We calculated the net spin moments per atom of 10 crystals that contain iron with SCAN, using VASP 6.6.1. The results are shown in the table below. The atomic positions and cell shapes come from an earlier relaxation with PBEsol. We should keep in mind that the mean atomic mass is not a calculated result. It is simply read off from the formula.

| crystal | mean atomic mass (u) | net moment per atom (μB) |
|---|---|---|
| Fe2O3 (R-3c) | 31.94 | 1.482 |
| LaFeBi2O6 (R3) | 70.87 | 0.500 |
| Fe2Co3Pt (Cmmm) | 80.59 | 1.956 |
| K2FeAgF6 (Fm-3m) | 35.59 | 0.500 |
| FeMoSn (P6_3/mmc) | 90.17 | 0.000 |
| Ga3FeO6 (R3) | 36.10 | 0.500 |
| TlFeNiTeS (C222_1) | 95.72 | 0.667 |
| Fe2PdPt (Pmmm) | 103.30 | 1.741 |
| MnFeNi6 (P4/mmm) | 57.87 | 1.353 |
| LiFe2AgO6 (R32) | 32.25 | 0.600 |

It is natural to ask whether the mean atomic mass and the net spin moment per atom are linked. For the crystals in this table, there is no clear sign that they are. Fe2O3 and LiFe2AgO6 have nearly the same mean atomic mass, 31.94 u and 32.25 u, but their net spin moment per atom differs clearly: 1.482 μB against 0.600 μB.